Calculated maximum zone-centre phonon frequency without LO shift, mean nearest-neighbour distance and band gap of crystals that contain potassium

The following table contains the maximum zone-centre phonon frequency without LO shift, mean nearest-neighbour distance and band gap of 10 crystals that contain potassium. All values are calculated, using PBEsol in VASP 6.6.1.

| crystal | max. phonon at Γ, no LO shift (cm⁻¹) | mean nearest-neighbour distance (Å) | band gap (eV) |
|---|---|---|---|
| K2CaC2O6 (R-3m) | 1419 | 1.6646 | 4.400 |
| KHgO (C2/m) | 386 | 2.3974 | 0.908 |
| KCd4P3 (R-3m) | 268 | 2.6759 | 0.000 |
| KAlSi (half-Heusler) | 303 | 2.8855 | 0.282 |
| K2PtI6 (P4/mnc) | 183 | 2.8874 | 0.846 |
| KCdSb (P6_3mc) | 158 | 3.0198 | 0.000 |
| KZnBi (P4/nmm) | 153 | 3.0693 | 0.000 |
| KNa2P (Heusler) | 168 | 3.1016 | 0.979 |
| KCdSb (P4/nmm) | 144 | 3.1473 | 0.000 |
| KGaHg2 (F-43m) | 161 | 3.1842 | 0.000 |

There is a general tendency for the band gap to be larger in crystals whose maximum zone-centre phonon frequency without LO shift is higher. Comparing KAlSi with KNa2P gives a counterexample. The maximum zone-centre phonon frequency without LO shift is higher for KAlSi (303 cm⁻¹ against 168 cm⁻¹), while the band gap is smaller (0.282 eV against 0.979 eV).

Band gaps calculated with PBEsol are usually smaller than measured ones.